This table records the lattice parameter a, density of states near the Fermi level, density and density of states at the Fermi level obtained for 12 crystals of space group P3m1. All values were calculated with PBE+D3(BJ) in GPAW 26.7.0.

| crystal | a (Å) | DOS within 0.2 eV of the Fermi level (states/eV per atom) | density (g/cm³) | DOS at the Fermi level (states/eV per atom) |
|---|---|---|---|---|
| Re2SeS3 | 3.1337 | 0.77 | 8.8 | 0.857 |
| ReWSe2S2 | 3.1877 | 0.49 | 9.0 | 0.530 |
| TaMoSe3S | 3.3190 | 0.44 | 7.6 | 0.517 |
| Ti2TeSe2S | 3.4386 | 0.60 | 5.3 | 0.515 |
| NbMoSe2S2 | 3.2848 | 0.47 | 6.0 | 0.499 |
| TaMoSe2S2 | 3.2868 | 0.43 | 7.2 | 0.495 |
| NbWSeS3 | 3.2496 | 0.46 | 6.7 | 0.450 |
| TiWSeS3 | 3.2555 | 0.28 | 6.1 | 0.330 |
| VWTe2S2 | 3.3263 | 0.28 | 7.6 | 0.277 |
| MoSnSe2S2 | 3.4309 | 0.24 | 5.8 | 0.252 |
| HfWSeS3 | 3.3490 | 0.15 | 7.5 | 0.245 |
| HfTeSe | 3.7923 | 0.22 | 8.1 | 0.235 |

A higher density of states at the Fermi level generally went together with a higher density of states near the Fermi level. Against this tendency, the density of states near the Fermi level of TaMoSe3S (0.44 states/eV per atom) was lower than that of NbMoSe2S2 (0.47 states/eV per atom), even though its density of states at the Fermi level was higher (0.517 states/eV per atom against 0.499 states/eV per atom).